# Calculated density and mean nearest-neighbour distance of crystals of three elements

Using MACE 0.3.16 with MACE-MPA-0, we computed the density and mean nearest-neighbour distance of 19 crystals of three elements, and the table reports the results.

| crystal | structure | density (g/cm³) | mean nearest-neighbour distance (Å) |
|---|---|---|---|
| Mg8SeS7 | P3m1 | 2.178 | 2.479 |
| K2PtCl6 | Fm-3m | 3.155 | 2.620 |
| AlSb2P3 | P-6m2 | 3.936 | 2.514 |
| Sc2ZnSi | P4/mmm | 4.211 | 2.859 |
| Ca2RhO4 | Cmce | 4.586 | 2.094 |
| CdSnS2 | P4/mmm | 5.358 | 2.833 |
| WMoO6 | P4/mmm | 5.441 | 1.927 |
| La2CeH9 | P-3m1 | 5.636 | 2.352 |
| LaY3O6 | Pm | 5.704 | 2.294 |
| Co2PBr | P-6m2 | 6.262 | 2.383 |
| Ge2PbSe3 | P-3m1 | 6.523 | 2.888 |
| BiVO4 | I4_1/a | 6.823 | 1.871 |
| Cd2HgF6 | P-3m1 | 6.953 | 2.382 |
| ZrNiGe | half-Heusler | 7.213 | 2.553 |
| La8SnPb5 | I-4 | 7.806 | 3.293 |
| CoNiPd | P-6m2 | 9.702 | 2.456 |
| HfInN2 | P4/mmm | 10.783 | 2.304 |
| Co4WMo3 | P-6m2 | 11.147 | 2.603 |
| Co2PtRh | P3m1 | 12.983 | 2.566 |

Sorting the crystals by mean nearest-neighbour distance does not bring any clear order into their densities.